Below are the volume per atom, minimum optical phonon frequency and maximum zone-centre phonon frequency without LO shift of 14 crystals of space group Cmmm, as calculated using PBE in VASP.

```
crystal   volume per atom (Å³)  min. optical phonon at Γ (cm⁻¹)  max. phonon at Γ, no LO shift (cm⁻¹)
V2O5                     11.65                          -562.22                                699.31
IrWO4                    11.34                           109.80                                716.73
NbSi                     15.87                           -82.93                                394.80
TiCO4                     8.50                          -769.02                                852.92
MoGeO4                   10.60                           133.88                                732.55
SiCO4                     8.26                          -742.56                                990.77
ScTaO4                   12.19                           -42.91                                791.61
TiAl2                    15.95                           213.17                                347.88
TiNbO4                   11.35                           123.80                                628.31
TiV                      15.16                           -69.92                                193.64
Sc5InN6                  11.80                           145.34                                567.52
HfSiSe4                  23.85                           -86.02                                356.98
AgRe                     16.11                           -39.60                                177.76
Sc2InBN4                 10.91                          -630.64                                681.77
```

There is a general tendency for the volume per atom to be smaller where the maximum zone-centre phonon frequency without LO shift is higher. This does not hold for every pair. ScTaO4 has the higher maximum zone-centre phonon frequency without LO shift (791.61 cm⁻¹ against 681.77 cm⁻¹ for Sc2InBN4), yet its volume per atom is larger: 12.19 Å³ against 10.91 Å³. Another exception concerns HfSiSe4 and TiV. Although HfSiSe4 has the higher maximum zone-centre phonon frequency without LO shift of the two, 356.98 cm⁻¹ as opposed to 193.64 cm⁻¹, its volume per atom of 23.85 Å³ is larger than the 15.16 Å³ found for TiV.

Where the table gives a phonon frequency below zero, this is an imaginary frequency, and the structure cannot be regarded as stable in this form.